## Calculated elastic constant C44, minimum optical phonon frequency and shear modulus for crystals that contain hafnium

The table lists elastic constant C44, minimum optical phonon frequency and shear modulus for 15 crystals that contain hafnium. All values were calculated with MACE-MPA-0 in MACE.

```
crystal,structure,C44 (GPa),min. optical phonon at Γ (cm⁻¹),shear modulus (GPa)
Sc3HfN4,Pm-3m,182.59,161,176
HfTi2CN2,P3m1,185.27,122,175
ZrHf3CN3,I4mm,146.24,115,169
Zr2Hf3CN4,R3m,164.42,73,150
Hf3VN4,Pm-3m,118.95,95,132
ZrHfCrN3,P3m1,112.54,91,112
Sc2Hf3BC4,R3m,117.76,67,111
Sr2HfGeO6,Fm-3m,100.43,-95,100
ZrHfGe2O8,I-4,72.73,145,90
HfTaO4,R-3m,158.63,77,89
KHf2TiO6,Fm-3m,54.71,-326,77
KHf2BiO6,P4/mmm,39.85,-160,65
HfIrAs,half-Heusler,59.20,154,57
ZrHfZn,I4mm,85.39,118,41
Zr2HfSi3C6,P31m,27.96,86,40
```

Elastic constant C44 ranges from 27.96 GPa for Zr2HfSi3C6 to 185.27 GPa for HfTi2CN2. There is a tendency here. Crystals with a higher shear modulus usually have a higher elastic constant C44. ZrHfCrN3 goes against this: its shear modulus is higher than that of HfTaO4 (112 GPa against 89 GPa), yet its elastic constant C44 is lower (112.54 GPa against 158.63 GPa). KHf2TiO6 against ZrHfZn is likewise an exception. Shear modulus: 77 GPa for KHf2TiO6, 41 GPa for ZrHfZn. Elastic constant C44: 54.71 GPa for KHf2TiO6, 85.39 GPa for ZrHfZn. So KHf2TiO6 has the higher shear modulus but the lower elastic constant C44. Split the table by whether the crystals contain nitrogen. The 6 that do have a mean elastic constant C44 of 151.67 GPa. The others average 79.63 GPa. Some frequencies below may be negative. These are imaginary frequencies, and they mean the structure is not stable in this form.